Results for films with (11-20) faces: ionisation energy and minimum direct gap

Here we turn to 12 films with (11-20) faces. Their ionisation energy and minimum direct gap, as listed in the table, come from calculations with r2SCAN performed in the unnamed code. Relaxation of the crystal structures had been carried out with LDA before the present calculations.

| crystal | crystal structure | film | ionisation energy (eV) | minimum direct gap (eV) |
|---|---|---|---|---|
| MgSnTeS(11-20) | R3m | 14.2 Å | 4.640 | 1.450 |
| Al2InBSb4(11-20) | R3m | 8.4 Å | 4.845 | 0.875 |
| Ga2AsP(11-20) | R3m | 9.7 Å | 5.321 | 1.468 |
| In2S3(11-20) | R-3 | 6.5 Å | 6.550 | 2.210 |
| MgSnN2(11-20) | R3m | 10.1 Å | 5.083 | 0.478 |
| Zr2SN2(11-20) | P6_3/mmc | 7.1 Å | 5.855 | 1.997 |
| In4As3N(11-20) | R3m | 10.2 Å | 5.108 | 0.559 |
| Si3Ge3Sn2C2(11-20) | R3m | 3.7 Å | 4.704 | 0.501 |
| SiGe3(11-20) | R3m | 5.9 Å, H-capped | 4.775 | 1.737 |
| Hg2AsI(11-20) | R3m | 6.7 Å | 5.577 | 1.872 |
| Ga5AsP2N2(11-20) | R3m | 5.4 Å | 5.384 | 1.082 |
| MgSiO3(11-20) | R-3 | 4.7 Å | 6.947 | 4.721 |

No crystal in the table exceeds MgSiO3(11-20) in minimum direct gap (4.721 eV), and none falls below MgSnN2(11-20) (0.478 eV). The table shows a general tendency for the ionisation energy to rise with the minimum direct gap, even if individual crystals depart from it. A comparison of MgSnTeS(11-20) with MgSnN2(11-20) runs the other way. With 1.450 eV against 0.478 eV, the minimum direct gap of MgSnTeS(11-20) is larger, while its ionisation energy, 4.640 eV against 5.083 eV, is lower. Of the crystals listed, 3 contain tin. Their mean minimum direct gap is 0.810 eV, against 1.836 eV for the remainder.